The table below lists the distance to the site's neighbours and change in volume per atom of 21 point defects in crystals that contain lanthanum, all calculated with SevenNet-l3i5 in SevenNet.

| crystal | crystal structure | defect | mean distance to neighbours (Å) | change in volume (%) |
|---|---|---|---|---|
| La5Sn3O | I4/mcm | F-doped, cell of 36 atoms | 2.54 | 0.07 |
| LaAlO3 | R-3c | 12.5% Pb | 2.23 | 6.43 |
| LaB2ClO4 | P-1 | F-doped, cell of 32 atoms | 1.39 | 0.04 |
| KLaF4 | Pmn2_1 | Na-doped, cell of 24 atoms | 2.41 | -2.62 |
| LaY3O6 | P3m1 | Lu-doped, cell of 40 atoms | 2.17 | -0.48 |
| La2Mn3Ir3Ge4 | P2/m | 25% In | 2.68 | 3.97 |
| LaP3O9 | C222_1 | N-doped, cell of 26 atoms | 1.60 | 1.49 |
| LaLuY2O6 | P3m1 | Hf-doped, cell of 30 atoms | 2.10 | -1.48 |
| Ba2LaSbO6 | R-3 | P-doped, cell of 40 atoms | 2.34 | 3.01 |
| LaPd2Sb2 | P4/nmm | 25% Li | 2.75 | 0.91 |
| LaIr3Ge2 | P6/mmm | Ba-doped, cell of 36 atoms | 3.47 | 0.71 |
| LaY2 | P-6m2 | 6.25% Ca | 3.63 | 0.58 |
| KLaTi2O6 | P4/mmm | 16.7% N | 1.94 | 1.53 |
| LaCO | C2/m | N-doped, cell of 24 atoms | 1.19 | -0.61 |
| LaCuTeO | P4/nmm | 25% Mg | 2.87 | 3.59 |
| LaBr3 | P6_3/m | S-doped, cell of 24 atoms | 2.84 | -0.59 |
| LaAuO2 | R-3m | 25% Ni | 1.79 | -1.78 |
| Ba2LaTaO6 | R-3 | Se-doped, cell of 30 atoms | 2.68 | 4.51 |
| Li6LaYBi4 | P2/m | Ge-doped, cell of 24 atoms | 2.99 | -2.62 |
| LaRu2P2 | I4/mmm | Co-doped, cell of 25 atoms | 2.26 | -0.73 |
| LiLa2FeO6 | R-3 | F-doped, cell of 40 atoms | 2.11 | 2.33 |

The distance to the site's neighbours ranges from 1.19 Å for N-doped LaCO up to 3.63 Å for LaY2 with 6.25% Ca. The change in volume per atom does not follow the distance to the site's neighbours in any clear way for these crystals. Compare LaCuTeO with 25% Mg with S-doped LaBr3. Their distances to the site's neighbours are almost equal, 2.87 Å and 2.84 Å, while their changes in volume per atom differ clearly: 3.59 % against -0.59 %. The 13 crystals that contain oxygen have a mean distance to the site's neighbours of 2.07 Å. The others have a mean of 2.88 Å.